### Calculated work function and density of states near the Fermi level for films with (100) faces that contain oxygen

The following data cover 8 films with (100) faces that contain oxygen. For each, the table gives the work function and density of states near the Fermi level, calculated with LDA in SIESTA 5.4.2. Before these calculations, the structures had been relaxed with another method, PBE.

\begin{tabular}{lrrrr}
\hline
crystal & crystal structure & film & work function (eV) & DOS within 0.2 eV of the Fermi level (states/eV per atom) \\
\hline
HfWO4(100) & Pmn2\_1 & 7.6 Å & 3.03 & 0.295 \\
NbO2(100) & C2/m & 12.4 Å & 3.16 & 0.395 \\
Hf3WO8(100) & Cmmm & 6.8 Å & 4.68 & 0.420 \\
TaVO4(100) & Cmmm & 13.2 Å & 4.70 & 0.433 \\
Ru3W3Se2O10(100) & – & 10 Å, Se at the surface & 4.93 & 0.566 \\
VO2(100) & rutile & 6.9 Å & 6.00 & 0.491 \\
IrO2(100) & rutile & 4.5 Å & 6.20 & 0.942 \\
TiRuO4(100) & P-42\_1m & 4.7 Å & 6.35 & 1.002 \\
\hline
\end{tabular}

The largest work function in the table belongs to TiRuO4(100) (6.35 eV). The smallest work function belongs to HfWO4(100) (3.03 eV). The density of states near the Fermi level and the work function tend to go together here. Where the density of states near the Fermi level is higher, the work function is mostly larger as well. Compare Ru3W3Se2O10(100) with VO2(100): the density of states near the Fermi level of Ru3W3Se2O10(100) is higher (0.566 states/eV per atom against 0.491 states/eV per atom), while its work function is smaller (4.93 eV against 6.00 eV). This runs against the tendency.